### Computed elastic constant C12, Young's modulus and density for selected crystals that contain selenium

We calculated the elastic constant C12, Young's modulus and density for 6 crystals that contain selenium with r2SCAN in VASP 6.6.1. The results are given in the table.

| crystal | structure | C12 (GPa) | Young's modulus (GPa) | density (g/cm³) |
|---|---|---|---|---|
| ZrSe | WC type | 79.12 | 194.6 | 7.020 |
| TiSe | WC type | 69.26 | 210.5 | 6.141 |
| Cr2CdSe4 | spinel | 61.31 | 74.2 | 5.598 |
| Mg3HgSeS3 | P3m1 | 47.47 | 49.5 | 3.839 |
| Cd4Te3Se | P-4m2 | 25.53 | 38.8 | 5.620 |
| HgSe | P3_121 | 5.71 | 26.3 | 8.336 |

At one end of the range stood HgSe, with a density of 8.336 g/cm³, the highest density in the table. At the other end stood Mg3HgSeS3, with 3.839 g/cm³. Comparing the columns for Young's modulus and density revealed no clear tendency in either direction.